For 7 crystals of space group I-42m I calculated mean nearest-neighbour distance and density with PET-OMAD-S. The runs were done in UPET, and the results are in the table. Note on the mass column: it is determined by the formula and involves no calculation.

<table>
<tr><th>crystal</th><th>mean nearest-neighbour distance (Å)</th><th>mean atomic mass (u)</th><th>density (g/cm³)</th></tr>
<tr><td>Zr3HfO8</td><td>2.06</td><td>48</td><td>7.279</td></tr>
<tr><td>HfSn3Se8</td><td>2.63</td><td>97</td><td>6.498</td></tr>
<tr><td>Cs3TaO8</td><td>1.89</td><td>59</td><td>5.309</td></tr>
<tr><td>Rb3TaO8</td><td>1.86</td><td>47</td><td>4.737</td></tr>
<tr><td>K3TaO8</td><td>1.84</td><td>36</td><td>3.940</td></tr>
<tr><td>Na3NbO8</td><td>1.75</td><td>24</td><td>3.256</td></tr>
<tr><td>CaLi2SiO4</td><td>1.82</td><td>18</td><td>2.984</td></tr>
</table>

As a rule, density and mean nearest-neighbour distance go up together here: a higher density mostly comes with a larger mean nearest-neighbour distance. The tendency breaks for Zr3HfO8 and HfSn3Se8. Although the density of Zr3HfO8 (7.279 g/cm³) is higher than that of HfSn3Se8 (6.498 g/cm³), the mean nearest-neighbour distance of Zr3HfO8 (2.06 Å) is smaller than that of HfSn3Se8 (2.63 Å). For K3TaO8 1.84 Å, Rb3TaO8 1.86 Å, Cs3TaO8 1.89 Å, where one element moves down its group, each step gives a larger value of mean nearest-neighbour distance. The largest mean nearest-neighbour distance in the table belongs to HfSn3Se8 (2.63 Å), the smallest to Na3NbO8 (1.75 Å).